**Crystals that contain fluorine: minimum optical phonon frequency, minimum direct gap and mean nearest-neighbour distance**

Below are minimum optical phonon frequency, minimum direct gap and mean nearest-neighbour distance of 7 crystals that contain fluorine. We calculated them with the unnamed code at the HSE06 level.

```json
[
  {"crystal": "BaAgSeF (P4/nmm)", "min. optical phonon at Γ (cm⁻¹)": 50, "minimum direct gap (eV)": 2.24, "mean nearest-neighbour distance (Å)": 2.71},
  {"crystal": "SrCuSeF (P4/nmm)", "min. optical phonon at Γ (cm⁻¹)": 63, "minimum direct gap (eV)": 2.42, "mean nearest-neighbour distance (Å)": 2.51},
  {"crystal": "InAsF6 (R-3)", "min. optical phonon at Γ (cm⁻¹)": 19, "minimum direct gap (eV)": 5.39, "mean nearest-neighbour distance (Å)": 1.90},
  {"crystal": "InPF6 (R-3)", "min. optical phonon at Γ (cm⁻¹)": 21, "minimum direct gap (eV)": 6.10, "mean nearest-neighbour distance (Å)": 1.80},
  {"crystal": "MgTiF6 (R-3)", "min. optical phonon at Γ (cm⁻¹)": 28, "minimum direct gap (eV)": 6.94, "mean nearest-neighbour distance (Å)": 1.88},
  {"crystal": "MgZrF6 (R-3)", "min. optical phonon at Γ (cm⁻¹)": 32, "minimum direct gap (eV)": 9.22, "mean nearest-neighbour distance (Å)": 1.99},
  {"crystal": "MgHfF6 (R-3)", "min. optical phonon at Γ (cm⁻¹)": 31, "minimum direct gap (eV)": 9.71, "mean nearest-neighbour distance (Å)": 1.99}
]
```

The minimum optical phonon frequency tends to follow the mean nearest-neighbour distance. Higher values of one mostly come with higher values of the other. Compare BaAgSeF (mean nearest-neighbour distance 2.71 Å, minimum optical phonon frequency 50 cm⁻¹) with SrCuSeF (mean nearest-neighbour distance 2.51 Å, minimum optical phonon frequency 63 cm⁻¹). Here the crystal with the larger mean nearest-neighbour distance has the lower minimum optical phonon frequency. Along MgTiF6 28 cm⁻¹, MgZrF6 32 cm⁻¹, MgHfF6 31 cm⁻¹, the steps down the group do not all shift the minimum optical phonon frequency the same way.